### Selected films that contain platinum and their calculated surface energy, mean nearest-neighbour distance and density of states near the Fermi level

Calculations with PBE in Quantum ESPRESSO provided the surface energy, mean nearest-neighbour distance and density of states near the Fermi level of the 16 films that contain platinum collected in the following table.

```
crystal        crystal structure    film  surface energy (J/m²)  mean nearest-neighbour distance (Å)  DOS within 0.2 eV of the Fermi level (states/eV per atom)
Pt3Ir(110)                P4/mmm   4.0 Å                   2.02                                2.646                                                       1.41
NiPtSi2(100)              Pmn2_1   5.3 Å                   1.55                                2.306                                                       0.46
PdPt3(111)            Cu3Au type   6.9 Å                   1.55                                2.781                                                       2.18
HgPd2Pt(010)                C2/m   4.4 Å                   1.27                                2.741                                                       1.40
PdPt(110)               I4_1/amd   5.6 Å                   1.82                                2.689                                                       2.28
AlPt(110)              CsCl type  19.7 Å                   0.97                                2.637                                                       0.35
Pt2SiGe(100)              Pmn2_1   7.3 Å                   1.23                                2.418                                                       0.43
TiPtSiGe(100)             Pmn2_1   7.2 Å                   1.49                                2.511                                                       0.77
PtRh(11-20)                 R-3m   9.7 Å                   2.10                                2.673                                                       1.91
PtSi(010)                   Pnma   9.1 Å                   1.41                                2.394                                                       0.37
VPt2(010)                   Immm   5.7 Å                   2.68                                2.667                                                       1.49
LiSc2Pt(110)             Heusler   4.7 Å                   1.15                                2.703                                                       1.34
PtIrO4(010)                 Cmmm   6.5 Å                   1.23                                1.984                                                       0.68
PtIrGe2(010)              Pmc2_1   6.3 Å                   1.64                                2.433                                                       0.42
ZrPtGe2(100)              Pmn2_1   8.2 Å                   1.15                                2.616                                                       0.53
PdPtSi(110)         half-Heusler   4.1 Å                   1.30                                2.424                                                       0.43
```

Crystals with a larger mean nearest-neighbour distance generally have a higher density of states near the Fermi level as well, although the relation is not strict. AlPt(110) and PtIrO4(010) do not follow the tendency. The mean nearest-neighbour distance is 2.637 Å for AlPt(110) and 1.984 Å for PtIrO4(010), so larger for AlPt(110), while the density of states near the Fermi level of AlPt(110) (0.35 states/eV per atom) is lower than that of PtIrO4(010) (0.68 states/eV per atom). The 5 crystals that contain silicon have a mean density of states near the Fermi level of 0.49 states/eV per atom, while the remaining crystals have a mean of 1.27 states/eV per atom.